The following table gives net spin moment per atom, mean nearest-neighbour distance, work function and surface energy for 6 films that contain magnesium, as calculated by Quantum ESPRESSO at the PBEsol level.

| crystal | crystal structure | film | net moment per atom (μB) | mean nearest-neighbour distance (Å) | work function (eV) | surface energy (J/m²) |
|---|---|---|---|---|---|---|
| MgFe2O3(001) | I4/mmm | 12.9 Å | 1.3 | 2.08 | 3.29 | 1.030 |
| MgCo3O4(100) | C2/m | 9.5 Å | 1.1 | 1.96 | 4.13 | 1.296 |
| MgMnGe(100) | P4/nmm | 5.7 Å | 0.8 | 2.53 | 4.13 | 1.491 |
| MgFeF4(010) | Cmmm | 10.2 Å | 0.7 | 1.97 | 4.39 | 0.627 |
| MgNiO2(11-20) | R-3m | 6.0 Å | 0.4 | 1.99 | 4.08 | 1.968 |
| Mg2MnB6(001) | C2/m | 6.1 Å | 0.2 | 1.87 | 3.89 | 2.012 |

Net spin moment per atom and surface energy tend to move in opposite directions across the table. One exception: net spin moment per atom is 1.1 μB for MgCo3O4(100) and 0.7 μB for MgFeF4(010), while surface energy is 1.296 J/m² for MgCo3O4(100) and 0.627 J/m² for MgFeF4(010), so the surface energy of MgCo3O4(100) is higher despite its larger net spin moment per atom. Mean net spin moment per atom: 0.9 μB for the 3 crystals that contain oxygen, 0.6 μB for the rest. Of all entries, MgFe2O3(001) has the largest net spin moment per atom, at 1.3 μB, and Mg2MnB6(001) the smallest, at 0.2 μB.